# Point defects in crystals that contain oxygen: gap between filled and empty levels and defect formation energy

Calculated values of gap between filled and empty levels and defect formation energy for 18 point defects in crystals that contain oxygen follow. Method: PBE, program: Quantum ESPRESSO.

```
crystal    crystal structure                                                                    defect  gap between filled and empty levels (eV)  defect formation energy (eV)
MgZn2O3                   Cm                                Mg vacancy (site 1 of 2), cell of 23 atoms                                      0.00                           7.9
MgCu2O4               I4_1/a                                       Cu-on-Mg antisite, cell of 28 atoms                                      0.14                           5.0
LuVO4                 I4_1/a                                               O vacancy, cell of 23 atoms                                      0.00                           4.9
Mn3Cd2O8              P6_3mc                       O vacancy (next to 1 Cd and 3 Mn), cell of 25 atoms                                      0.59                           3.8
ZnIn4CdO8              F-43m                       O vacancy (next to 3 In and 1 Zn), cell of 27 atoms                                      0.21                           3.6
MgZnO2                Pmn2_1                                         Zn interstitial, cell of 33 atoms                                      1.39                           3.6
SiGeSn2O8               C2/m                 O vacancy (next to 1 Ge, 1 Si and 1 Sn), cell of 35 atoms                                      1.57                           3.5
SiGe2SnO8               Cmm2            O vacancy (next to 1 Ge, 1 O, 1 Si and 1 Sn), cell of 23 atoms                                      1.91                           3.4
RbAu3O2                P-3m1                                              Rb vacancy, cell of 35 atoms                                      0.00                           2.9
Bi2SeO2               I4/mmm                                       Bi-on-Se antisite, cell of 25 atoms                                      0.00                           2.5
HfGeO4                I4_1/a                                          O interstitial, cell of 25 atoms                                      4.02                           2.5
Y2O3                   P-3m1  H interstitial, +1% biaxial strain in the (0001) plane, cell of 31 atoms                                      0.00                           2.5
ZnSnO3                   R-3                                          O interstitial, cell of 41 atoms                                      0.92                           2.2
HfTiO4                P2_1/m                                          H interstitial, cell of 25 atoms                                      0.00                           1.4
ScNbO4                Cmc2_1                                          O interstitial, cell of 25 atoms                                      2.68                           0.5
ScInCu2O4               P2/m                                          O interstitial, cell of 33 atoms                                      0.45                          -0.2
GaInO3                  C2/m                                         Li interstitial, cell of 31 atoms                                      0.00                          -0.9
AlGa2InO6                 Cm                         Al-on-Ga antisite (4-fold site), cell of 30 atoms                                      1.72                          -2.5
```

The defect formation energy is highest for the Mg vacancy in MgZn2O3 at 7.9 eV and lowest for the Al-on-Ga antisite in AlGa2InO6 at -2.5 eV. Sorting by defect formation energy gives no recognizable pattern in gap between filled and empty levels. Averaged over the 3 crystals that contain magnesium, the defect formation energy is 5.5 eV. The remaining entries average 2.0 eV.